The following table gives elastic constant C44 and bulk modulus for 8 crystals of space group Fm-3m. These are calculated values, obtained with MACE 0.3.16 at the MACE-MPA-0 level. These results say nothing about whether every crystal listed can be synthesised. Some are known only from calculation.

```
crystal    C44 (GPa)  bulk modulus (GPa)
Ba2TiSnO6         99               143.8
CaLaTi2O6         85               197.9
K2HfRuO6          65               150.8
PaBa2YO6          54               117.6
HfTaPb2O6         47               158.2
Li3Cd             24                18.7
Rb2SeBr6           6                10.8
Sr2MgReS6          1                57.0
```

The data suggest that the bulk modulus is generally higher for crystals with a higher elastic constant C44. This does not hold for every pair. Ba2TiSnO6 has the higher elastic constant C44 (99 GPa against 47 GPa for HfTaPb2O6), yet its bulk modulus is lower: 143.8 GPa against 158.2 GPa. Splitting the table, the 5 crystals that contain oxygen give a mean elastic constant C44 of 70 GPa and the others 10 GPa. For elastic constant C44, the extremes are Ba2TiSnO6 at 99 GPa and Sr2MgReS6 at 1 GPa, the former being the highest and the latter the lowest in the table.